### Density, density of states near the Fermi level and volume per atom of crystals with the rock-salt structure

Table entries give the density, density of states near the Fermi level and volume per atom for 8 crystals with the rock-salt structure. These values come from PBE+SOC calculations carried out in VASP. The mean atomic mass is not a calculated result. It follows directly from the chemical formula.

| crystal | mean atomic mass (u) | density (g/cm³) | DOS within 0.2 eV of the Fermi level (states/eV per atom) | volume per atom (Å³) |
|---|---|---|---|---|
| TiN | 30.94 | 5.3 | 0.43 | 9.6 |
| NbN | 53.46 | 8.0 | 0.52 | 11.0 |
| HfC | 95.25 | 12.6 | 0.14 | 12.5 |
| HfB | 94.65 | 11.1 | 0.56 | 14.1 |
| YP | 59.94 | 4.4 | 0.10 | 22.8 |
| YAs | 81.91 | 5.5 | 0.11 | 24.7 |
| YSb | 105.33 | 5.9 | 0.15 | 29.8 |
| YBi | 148.94 | 7.8 | 0.18 | 31.6 |

The table shows a tendency for the mean atomic mass to grow as the volume per atom grows. The tendency does not hold for YP and HfC: YP has the larger volume per atom, 22.8 Å³ against 12.5 Å³, but a lower mean atomic mass, 59.94 u against 95.25 u.

The volume per atom ranges from 9.6 Å³ for TiN to 31.6 Å³ for YBi. Down the group, the volume per atom rises at each step: YP 22.8 Å³, YAs 24.7 Å³, YSb 29.8 Å³, YBi 31.6 Å³. The 4 crystals that contain yttrium have a mean volume per atom of 27.2 Å³. For the others, the mean is 11.8 Å³.